### Table of mean nearest-neighbour distance, density and formation energy for crystals that contain mercury

For 6 crystals that contain mercury, the table gives the mean nearest-neighbour distance, density and formation energy as calculated with r2SCAN. The calculations were run in VASP 6.6.1.

| crystal | mean nearest-neighbour distance (Å) | density (g/cm³) | formation energy (eV/atom) |
|---|---|---|---|
| Mg5Hg3SeS7 (P3m1) | 2.480 | 4.4 | −1.0814 |
| Ac4CdHgGe2 (R-3m) | 3.428 | 9.0 | −0.5346 |
| Ac4LiHgGe2 (R-3m) | 3.369 | 8.4 | −0.4828 |
| Hg7Se3S4 (R3m) | 2.598 | 7.6 | −0.2073 |
| Hg8Te7Se (Pmm2) | 2.807 | 7.7 | −0.1951 |
| Hg4Pd5 (I4/mmm) | 2.782 | 13.9 | −0.1323 |

The two ends of the mean nearest-neighbour distance column are Ac4CdHgGe2, whose value of 3.428 Å is the largest, and Mg5Hg3SeS7, whose value of 2.480 Å is the smallest. The density mostly follows the mean nearest-neighbour distance, so that a larger mean nearest-neighbour distance tends to come with a higher density.

Hg4Pd5 and Ac4LiHgGe2 are one counterexample. The mean nearest-neighbour distance of Ac4LiHgGe2 (3.369 Å) is larger than that of Hg4Pd5 (2.782 Å), but the density of Ac4LiHgGe2 (8.4 g/cm³) is lower than that of Hg4Pd5 (13.9 g/cm³). The crystals Hg8Te7Se and Hg4Pd5 have nearly the same mean nearest-neighbour distance, 2.807 Å and 2.782 Å, but clearly different values of the density, 7.7 g/cm³ and 13.9 g/cm³.